Band gap, ionisation energy and electron affinity of films that contain cadmium

Here we consider 8 films that contain cadmium and report their band gap, ionisation energy and electron affinity, which were calculated at the PBEsol+D3(BJ) level with GPAW. All calculations start from crystal structures that were first relaxed with PBE.

| crystal | crystal structure | film | band gap (eV) | ionisation energy (eV) | electron affinity (eV) |
|---|---|---|---|---|---|
| CdF2(111) | fluorite | 9.5 Å | 2.96 | 8.33 | 5.4 |
| Cd3Te2S(10-10) | – | 12 Å, S at the surface | 0.89 | 5.58 | 4.7 |
| CdHgTeS(11-20) | P3m1 | 8.9 Å | 1.07 | 5.58 | 4.5 |
| Cd2HgTe2Se(010) | Imm2 | 9.2 Å | 0.93 | 5.29 | 4.4 |
| Cd3TeSeS(11-20) | P3m1 | 8.8 Å | 1.29 | 5.64 | 4.3 |
| ZnCdSeS(11-20) | P3m1 | 6.2 Å | 1.98 | 6.02 | 4.0 |
| Zn2CdS3(100) | I-4m2 | 3.9 Å | 2.52 | 6.02 | 3.5 |
| LiCdAs(110) | half-Heusler | 4.5 Å | 0.98 | 4.35 | 3.4 |

The ionisation energy ranges from 4.35 eV for LiCdAs(110) to 8.33 eV for CdF2(111). On the whole, the ionisation energy is higher where the band gap is larger, although the trend is not strict. Not every pair follows this pattern. Although LiCdAs(110) has a larger band gap than Cd3Te2S(10-10), 0.98 eV versus 0.89 eV, its ionisation energy of 4.35 eV is lower than that of Cd3Te2S(10-10), which is 5.58 eV.